Calculated density, mean nearest-neighbour distance and density of states near the Fermi level for crystals of space group P-6m2

For 11 crystals of space group P-6m2 the density, mean nearest-neighbour distance and density of states near the Fermi level were computed with rev-vdW-DF2, using VASP 6.6.1, and the results are listed below. The average atomic mass is just a consequence of the composition, so it is not an output of the calculations.

```
crystal     density (g/cm³)  mean nearest-neighbour distance (Å)  DOS within 0.2 eV of the Fermi level (states/eV per atom)  mean atomic mass (u)
NbTlTe2Se2            7.642                               2.8380                                                       1.10                   118
WBiBr                11.182                               2.8033                                                       0.85                   158
TiTeSe                5.776                               2.6852                                                       0.60                    85
WSnSe4                7.410                               2.6582                                                       0.33                   103
WBiF                 12.024                               2.6480                                                       1.21                   137
VCoTe4                7.103                               2.6326                                                       0.66                   103
ReSnS4                5.958                               2.5056                                                       0.38                    72
TiWSe2S2              6.374                               2.4920                                                       0.45                    76
WTeO                 10.428                               2.4304                                                       0.27                   109
BeSiP2                2.495                               2.1822                                                       0.46                    25
WPH                  10.556                               2.1274                                                       0.28                    72
```

WBiF has the highest density of states near the Fermi level, at 1.21 states/eV per atom, while WTeO has the lowest, at 0.27 states/eV per atom. The mean nearest-neighbour distance and the density of states near the Fermi level broadly move together here. A larger mean nearest-neighbour distance usually means a higher density of states near the Fermi level, though not in every case. WSnSe4 and BeSiP2 are a case where the trend breaks. Although WSnSe4 has the larger mean nearest-neighbour distance, at 2.6582 Å versus 2.1822 Å, its density of states near the Fermi level is lower, at 0.33 states/eV per atom versus 0.46 states/eV per atom. A similar case is WBiBr against WBiF. The mean nearest-neighbour distance of WBiBr is larger (2.8033 Å versus 2.6480 Å), but its density of states near the Fermi level of 0.85 states/eV per atom is lower than the 1.21 states/eV per atom of WBiF.